### Calculated values: density and effective electron mass of crystals of space group R3m that contain carbon

For 11 crystals of space group R3m that contain carbon, the density and effective electron mass given below were calculated with GFN1-xTB using tblite.

| crystal | density (g/cm³) | electron mass (mₑ) |
|---|---|---|
| Si2Ge2PbC5 | 6.100 | 0.608 |
| Si7SnC8 | 3.710 | 0.722 |
| ZrSi8SnC10 | 3.837 | 4.247 |
| ZrSi4C5 | 3.536 | 2.190 |
| GeC | 5.657 | 0.354 |
| Si3GePbC5 | 5.631 | 0.435 |
| Si8GeSnC10 | 3.850 | 0.831 |
| TiSi3C4 | 3.314 | 2.204 |
| HfSi4C5 | 4.746 | 3.982 |
| TiSi6C7 | 3.161 | 1.673 |
| Ge4PbC5 | 6.982 | 0.338 |

A larger effective electron mass tends to go with a lower density, although not in every case. One departure from the trend concerns ZrSi8SnC10 and TiSi6C7. The effective electron mass is 4.247 mₑ for ZrSi8SnC10 and 1.673 mₑ for TiSi6C7, while the density is 3.837 g/cm³ and 3.161 g/cm³ respectively, so the density of ZrSi8SnC10 is higher. HfSi4C5 is a further exception when compared with Si7SnC8. Its effective electron mass is larger, 3.982 mₑ versus 0.722 mₑ, but its density is higher, 4.746 g/cm³ versus 3.710 g/cm³.